**Computed effective electron mass and band gap for crystals of four elements**

Using Quantum ESPRESSO at the PBE level, I obtained the effective electron mass and band gap of 7 crystals of four elements, as listed below. The geometries come from a prior relaxation with PBEsol.

```
crystal     structure  electron mass (mₑ)  band gap (eV)
Ca2ZrTiO6        P4mm                0.78           3.04
Ba2HfTiO6        Amm2                3.02           2.81
CaZr2SnO6      P4/mmm                0.72           2.71
Ag5PS4I2         Amm2                0.20           1.04
Ga2InBiO6       P-3m1                0.25           0.95
AlIn2Cu3O6       C2/m                0.54           0.80
AlGa2In3N6       P31m                0.09           0.59
```

In most cases, the crystal with the larger band gap also has the larger effective electron mass. The tendency does not hold for Ag5PS4I2 and AlIn2Cu3O6: although the band gap of Ag5PS4I2 (1.04 eV) is larger than that of AlIn2Cu3O6 (0.80 eV), the effective electron mass of Ag5PS4I2 (0.20 mₑ) is smaller than that of AlIn2Cu3O6 (0.54 mₑ).